The table lists work function and density of states near the Fermi level for 14 films with (110) faces. I calculated all values with WC in SIESTA. I relaxed all crystal structures with PBEsol before these calculations.

```
crystal         crystal structure                     film  work function (eV)  DOS within 0.2 eV of the Fermi level (states/eV per atom)
Co3Pt2Si4(110)                  –  11 Å, Pt at the surface               5.120                                                        0.6
CoNiPd2(110)                 Pmm2                    6.4 Å               5.044                                                        1.3
NiPtSi2(110)                 P4mm                    4.6 Å               4.883                                                        0.2
Fe2PdPt(110)                 Pmmm                    8.7 Å               4.834                                                        0.9
Al4Ni3Pt(110)              P4/mmm                   10.2 Å               4.701                                                        0.5
AlCoCu(110)                  I4mm                    6.0 Å               4.680                                                        1.0
CoNi3B2(110)                 Fmm2                    7.2 Å               4.670                                                        0.9
Fe3Si(110)                  Fm-3m                    7.8 Å               4.653                                                        0.9
CrN(110)                rock salt                    4.3 Å               4.537                                                        0.7
NiCu(110)                    C2/m                    4.7 Å               4.265                                                        1.3
Ti2CuAu(110)                 P4mm                    6.8 Å               4.198                                                        1.0
ZrTiSi4(110)                 F222                    6.4 Å               3.795                                                        0.5
Hf2TiC2O(110)              I4/mmm                    6.8 Å               2.991                                                        0.3
BaCaSi4(110)               C222_1                   13.0 Å               2.417                                                        0.3
```

There is no obvious link between the work function and the density of states near the Fermi level in these data. Mean work function: 3.661 eV for the 3 crystals that contain titanium, 4.528 eV for the rest.

Al4Ni3Pt(110) and AlCoCu(110) have nearly the same work function, 4.701 eV and 4.680 eV, but clearly different densities of states near the Fermi level: 0.5 states/eV per atom and 1.0 states/eV per atom. The work function is largest for Co3Pt2Si4(110), with 5.120 eV, and smallest for BaCaSi4(110), with 2.417 eV.